# Computed volume per atom and maximum zone-centre phonon frequency without LO shift of crystals that contain oxygen

Computed values of the volume per atom and maximum zone-centre phonon frequency without LO shift are given for 17 crystals that contain oxygen. We used rigid-ion Morse within LAMMPS.

```
crystal       structure  volume per atom (Å³)  max. phonon at Γ, no LO shift (cm⁻¹)
BaSrO2             R-3m                  18.8                                436.92
NiO         zinc blende                  11.9                                466.76
CaZnO2             Pmmn                  11.4                                616.98
MgZn5O6              C2                  11.7                                630.51
CaZnO2            P-6m2                  14.4                                660.24
Ca2ZnO3           P-6m2                  15.2                                696.74
Ba2SiGeO6         Fm-3m                  11.7                                781.75
MgSnO3              R3c                  11.2                                795.14
MgZn3GeO6           R3m                  11.1                                831.27
TiO2               Pbcn                  10.4                                853.37
Sr2ZrSnO6          P4/m                  13.8                                885.39
Zn2SiO4            Pbam                   9.2                                901.96
Zr3GeO8          P4/mmm                  10.6                                935.20
ZrSi4GeO12           C2                  13.9                               1060.61
TiSiO4           Pmc2_1                  19.0                               1064.70
SiGeSn2O8          P3m1                  23.4                               1066.58
BaZrSn2O7          Imma                  13.6                               1099.62
```

In this set, the maximum zone-centre phonon frequency without LO shift does not follow the volume per atom in any clear way. With volumes per atom of 18.8 Å³ and 19.0 Å³, BaSrO2 and TiSiO4 are almost equal in volume per atom. Their maximum zone-centre phonon frequencies without LO shift, 436.92 cm⁻¹ and 1064.70 cm⁻¹, are well apart.